Formation energies for a set of crystals that contain arsenic

Below you will find 6 crystals that contain arsenic, together with their formation energies. These numbers were calculated using UPET 0.3.1 and PET-MAD-S 1.6. The mean atomic mass in the table is not a result of the calculations. It follows directly from the chemical formula.

\begin{tabular}{lrr}
\hline
crystal & mean atomic mass (u) & formation energy (eV/atom) \\
\hline
In2SbAs (I-42d) & 106.6 & -0.041 \\
AlGaIn4As6 (P3m1) & 83.8 & -0.398 \\
GaInAsP (Pm) & 72.6 & -0.402 \\
Ga4SbAs4N (R3m) & 71.4 & -0.177 \\
Al3In2As3P2 (Imm2) & 59.7 & -0.527 \\
Al5GaAs6 (Pmm2) & 54.5 & -0.587 \\
\hline
\end{tabular}

- Of the crystals in the table, In2SbAs has the highest formation energy, at -0.041 eV/atom, and Al5GaAs6 has the lowest, at -0.587 eV/atom.
- As a rule, crystals with a higher formation energy also have a higher mean atomic mass, though there are exceptions.
- Compared with AlGaIn4As6, Ga4SbAs4N has the higher formation energy (-0.177 eV/atom against -0.398 eV/atom), yet its mean atomic mass of 71.4 u is lower than the 83.8 u of AlGaIn4As6.